# Calculated mean nearest-neighbour distance, density and net spin moment per atom of crystals of space group P-6

Here we look at 6 crystals of space group P-6. Their mean nearest-neighbour distance, density and net spin moment per atom, as listed below, are results of calculations with PBE, performed in VASP. We should point out that the mean atomic mass is simply obtained from the formula and was not calculated.

| crystal | mean atomic mass (u) | mean nearest-neighbour distance (Å) | density (g/cm³) | net moment per atom (μB) |
|---|---|---|---|---|
| Ca2CuS3 | 40.0 | 2.40 | 2.401 | 0.2 |
| Sr2CuS3 | 55.8 | 2.45 | 2.957 | 0.2 |
| Ba2CuS3 | 72.4 | 2.51 | 3.380 | 0.2 |
| LaCeCl6 | 61.5 | 2.93 | 3.786 | 0.1 |
| ZrCrO2 | 43.8 | 2.13 | 6.237 | 0.6 |
| CrWO2 | 67.0 | 2.04 | 10.056 | 0.8 |

The table suggests an inverse connection between net spin moment per atom and mean nearest-neighbour distance. Crystals with a larger net spin moment per atom usually show a smaller mean nearest-neighbour distance. Among these crystals, the net spin moment per atom is largest for CrWO2 and smallest for LaCeCl6, with values of 0.8 μB and 0.1 μB respectively.

As a rule, PBE slightly overestimates volumes compared with measurement. The densities are therefore slightly too low.